Crystals of four elements: net spin moment per atom and volume per atom

We calculated the net spin moment per atom and volume per atom for 11 crystals of four elements, using PBE+U in VASP, and collected the results in the table that follows. Keep in mind that the mean atomic mass is fixed by the formula and isn't calculated.

\begin{tabular}{lrrr}
\hline
crystal & mean atomic mass (u) & net moment per atom (μB) & volume per atom (Å³) \\
\hline
LiHf2CoF11 (C2/m) & 42.1 & 0.20 & 13.73 \\
Sr4LaMn5O15 (C2/m) & 40.2 & 0.64 & 11.69 \\
Na2MnTl3F9 (Pmc2\_1) & 59.0 & 0.20 & 17.38 \\
VCr2InO8 (C2/m) & 33.1 & 0.17 & 16.06 \\
Ni3SnTeO8 (Fdd2) & 42.3 & 0.15 & 12.07 \\
LiFe2IO6 (P-31m) & 34.2 & 0.00 & 11.09 \\
Na2VO3F (Pnma) & 23.4 & 0.00 & 14.84 \\
Ba5Co2BiO10 (Cm) & 65.2 & 0.39 & 16.93 \\
NaEu4B3N6 (Im-3m) & 53.4 & 2.00 & 15.38 \\
LiGd3GeS7 (P6\_3) & 64.6 & 1.75 & 21.00 \\
Zn4Co3NiO8 (Cm) & 39.1 & 0.06 & 12.30 \\
\hline
\end{tabular}

Looking across the table, a larger net spin moment per atom tends to come with a higher mean atomic mass. The tendency does not hold for every pair. NaEu4B3N6 has the larger net spin moment per atom (2.00 μB against 0.39 μB for Ba5Co2BiO10), yet its mean atomic mass of 53.4 u is lower than that of Ba5Co2BiO10, at 65.2 u. Likewise, if you compare Sr4LaMn5O15 with Na2MnTl3F9, you find that the net spin moment per atom of Sr4LaMn5O15 is larger, at 0.64 μB versus 0.20 μB, but the mean atomic mass of Sr4LaMn5O15 (40.2 u) is lower than that of Na2MnTl3F9 (59.0 u). The 7 crystals that contain oxygen have a mean net spin moment per atom of 0.20 μB, while the others average 1.04 μB.

These calculations don't tell us whether all of these crystals can actually be made, and some of them exist only on paper.